# Exercise on films that contain tin: electron affinity, ionisation energy, surface energy relative to the bulk and H2 and minimum direct gap

The table below lists the electron affinity, ionisation energy, surface energy relative to the bulk and H2 and minimum direct gap of 11 films that contain tin, all calculated with PBEsol in VASP.

| crystal | crystal structure | film | electron affinity (eV) | ionisation energy (eV) | surface energy against bulk and H2 (J/m²) | minimum direct gap (eV) |
|---|---|---|---|---|---|---|
| Si3Sn(010) | Fmm2 | 19.2 Å, H-capped | 3.961 | 4.28 | 0.3 | 0.43 |
| Ge5Sn(100) | I-4m2 | 8.2 Å, H-capped | 3.761 | 4.34 | 0.3 | 0.58 |
| GeSn(10-10) | wurtzite | 11.2 Å, H-capped | 3.940 | 4.36 | 0.4 | 0.42 |
| Si2Sn(010) | Imm2 | 18.4 Å, H-capped | 3.974 | 4.38 | 0.3 | 0.41 |
| Ge3Sn(11-20) | R3m | 8.3 Å, H-capped | 3.737 | 4.45 | 0.3 | 0.91 |
| SnC(110) | zinc blende | 10.7 Å, H-capped | 2.798 | 4.46 | -0.2 | 1.67 |
| Si3Ge2Sn(010) | Imm2 | 6.0 Å, H-capped | 3.502 | 4.51 | 0.2 | 1.01 |
| Si5Sn(11-20) | P3m1 | 6.0 Å, H-capped | 3.425 | 4.80 | 0.1 | 1.38 |
| Si3GeSn2(100) | I-4m2 | 4.1 Å, H-capped | 3.505 | 4.84 | 0.3 | 1.34 |
| SiGe2Sn(100) | Pmn2_1 | 4.1 Å, H-capped | 3.091 | 4.92 | 0.3 | 1.91 |
| SiSn(11-20) | wurtzite | 6.3 Å, H-capped | 3.103 | 5.04 | 0.3 | 2.24 |

Compare the minimum direct gap with the electron affinity: where the first is larger, the second is usually smaller. SiSn(11-20) and SnC(110) go against this. The minimum direct gap is larger for SiSn(11-20) (2.24 eV) than for SnC(110) (1.67 eV), whereas the electron affinity of SiSn(11-20), 3.103 eV, is larger than that of SnC(110), 2.798 eV. Of the crystals in the table, Si2Sn(010) has the largest electron affinity, 3.974 eV, and SnC(110) has the smallest, 2.798 eV.